Here are the density of states near the Fermi level and formation energy of 15 crystals of three elements. None of these values is taken from experiment: each comes from my own vdW-DF-cx calculation in SIESTA.

```
crystal            DOS within 0.2 eV of the Fermi level (states/eV per atom)  formation energy (eV/atom)
Sc2SnTe4 (R-3m)                                                         0.90                     -0.3820
NiAuSn8 (C222)                                                          0.42                     -0.1017
Si4GeC (P3m1)                                                           0.11                      0.3584
Cu2SnSb (P-6m2)                                                         0.39                      0.0629
Ni3Cu3Sn2 (Amm2)                                                        0.55                     -0.0573
ScVCl6 (P-31m)                                                          0.74                     -1.9341
ZnCdTe2 (R-3m)                                                          0.44                     -0.2001
Fe6NiPt (P4/mmm)                                                        0.93                      0.0000
Sc2SnTe4 (R3m)                                                          0.22                     -0.9543
Al2CuS4 (R3m)                                                           0.26                     -0.8754
V2MnRu (P4/mmm)                                                         0.82                     -0.3044
CuAu2Sn (Pmm2)                                                          0.29                     -0.0184
Ta2VMn (P2/m)                                                           0.95                      0.0260
Li2CuSb (Heusler)                                                       0.32                     -0.2483
PtWSe4 (P2/m)                                                           0.55                     -0.1635
```

Knowing the formation energy of a crystal in this table tells me little about its density of states near the Fermi level. I find the highest density of states near the Fermi level for Ta2VMn (0.95 states/eV per atom) and the lowest for Si4GeC (0.11 states/eV per atom). Averaged over the 3 crystals that contain vanadium, the density of states near the Fermi level is 0.84 states/eV per atom. The remaining crystals average 0.45 states/eV per atom.